# Calculated net spin moments per atom of crystals of two elements

We calculate the net spin moments per atom of 15 crystals of two elements with PBE+D3(BJ) in GPAW, and the following table reports the results. We derive the mean atomic mass from the formula alone, not from the calculations.

| crystal | structure | mean atomic mass (u) | net moment per atom (μB) |
|---|---|---|---|
| TiCl3 | P6_3/mcm | 38.6 | 0.04 |
| CeTe3 | Cmcm | 130.7 | 0.17 |
| TiCl3 | P-31m | 38.6 | 0.25 |
| TiBr3 | R-3 | 71.9 | 0.25 |
| VS2 | P6_3/mmc | 38.4 | 0.25 |
| VSe2 | P6_3/mmc | 69.6 | 0.29 |
| CuCl2 | C2/m | 44.8 | 0.33 |
| VS2 | Imma | 38.4 | 0.33 |
| NiI2 | R-3m | 104.2 | 0.67 |
| NiCl2 | R-3m | 43.2 | 0.67 |
| CrI3 | P3_112 | 108.2 | 0.75 |
| VS2 | Pa-3 | 38.4 | 1.00 |
| VCl2 | CdI2 type | 40.6 | 1.00 |
| CrF2 | P2_1/c | 30.0 | 1.33 |
| MnCl2 | P4_2/nmc | 41.9 | 1.67 |

Across the table, the net spin moment per atom and the mean atomic mass vary without a recognizable pattern. If we separate the 3 crystals that contain titanium from the rest, their mean net spin moment per atom is 0.18 μB, against 0.70 μB for the remainder. The net spin moment per atom spans a range from 0.04 μB for TiCl3 (P6_3/mcm) to 1.67 μB for MnCl2.